Band gaps of crystals that contain oxygen

The table lists the band gaps of 7 crystals that contain oxygen, calculated with r2SCAN+D3(BJ) in VASP. The crystal structures were relaxed beforehand with PBEsol. The formula, not the calculation, gives the mean atomic mass.

\begin{tabular}{lrr}
\hline
crystal & band gap (eV) & mean atomic mass (u) \\
\hline
Li2O (Pn-3m) & 3.309 & 10.0 \\
CO2 (P6\_422) & 6.951 & 14.7 \\
ZnCdC2O6 (R-3) & 3.971 & 29.8 \\
SiGe3O8 (R-3) & 2.270 & 31.2 \\
HgSiH2O4 (Pm) & 1.280 & 36.8 \\
MgHgSi2S5O (P1) & 1.138 & 45.7 \\
GaInO3 (P6\_3/mmc) & 2.171 & 46.5 \\
\hline
\end{tabular}

Mean atomic mass and band gap tend to run opposite ways: a higher mean atomic mass mostly means a smaller band gap. CO2 is an exception: its mean atomic mass is higher than that of Li2O (14.7 u against 10.0 u), yet its band gap is larger (6.951 eV against 3.309 eV).